Comparison of crystals that contain strontium by elastic constant C13, mean nearest-neighbour distance and elastic constant C12

The table below lists the elastic constant C13, mean nearest-neighbour distance and elastic constant C12 of 19 crystals that contain strontium. All values were calculated with PET-OMAD-S in UPET.

| crystal | C13 (GPa) | mean nearest-neighbour distance (Å) | C12 (GPa) |
|---|---|---|---|
| Cs2SrSnCl6 (P4/mmm) | 7.57 | 3.00 | 7.2 |
| SrSnBi2 (I4/mmm) | 38.24 | 3.43 | 44.6 |
| SrGa4 (Fmmm) | 35.82 | 2.71 | 49.9 |
| Sr5Ge3H (I4/mcm) | 22.19 | 2.68 | 17.8 |
| SrCu2SiS4 (I-42m) | 54.16 | 2.28 | 71.5 |
| Sr2ScTaO6 (P4/mmm) | 71.17 | 2.13 | 73.9 |
| Sr2InTlCd4 (R-3m) | 25.79 | 3.20 | 29.8 |
| SrGa2Au3 (P6/mmm) | 74.34 | 2.76 | 55.9 |
| SrHfB4C4 (P4/m) | 53.54 | 1.74 | 201.0 |
| Sr2TiNbSe6 (P-3m1) | 23.12 | 2.72 | 51.1 |
| SrAlSnH (P3m1) | 23.55 | 2.19 | 31.6 |
| SrLi4Se2I2 (P4/mmm) | 13.67 | 2.68 | 19.4 |
| SrMoS4 (I4_1/a) | 28.30 | 2.33 | 29.5 |
| SrCd2AsP (P4mm) | 28.88 | 2.71 | 14.9 |
| BaSrHgBi2 (P3m1) | 15.61 | 3.21 | 31.8 |
| Sr2CaBi2 (P-3m1) | 20.12 | 3.32 | 25.6 |
| SrZn3Cu2 (P6/mmm) | 61.28 | 2.64 | 45.4 |
| SrAs2C (R-3m) | 23.90 | 2.12 | 24.7 |
| SrPdTe (I4_1md) | 47.29 | 2.88 | 31.0 |

- Of all entries, SrHfB4C4 has the highest elastic constant C12 (201.0 GPa) and Cs2SrSnCl6 has the lowest elastic constant C12 (7.2 GPa).
- There is a general tendency for a higher elastic constant C13 to go with a higher elastic constant C12. Do not expect it to hold for every pair.
- A case that breaks the pattern is SrCd2AsP. Its elastic constant C13 of 28.88 GPa is higher than the 15.61 GPa of BaSrHgBi2, and yet its elastic constant C12, at 14.9 GPa, is lower than the 31.8 GPa of BaSrHgBi2.
- SrPdTe is another exception. Its elastic constant C13 is higher than that of Sr2TiNbSe6 (47.29 GPa against 23.12 GPa), yet its elastic constant C12, at 31.0 GPa, is lower than the 51.1 GPa of Sr2TiNbSe6.
- The elastic constant C13 barely separates SrCu2SiS4 from SrHfB4C4, 54.16 GPa against 53.54 GPa, while the elastic constant C12 does: 71.5 GPa for SrCu2SiS4 and 201.0 GPa for SrHfB4C4.

Not every crystal here has been made, and these calculations cannot tell which ones can be. Some exist only on paper.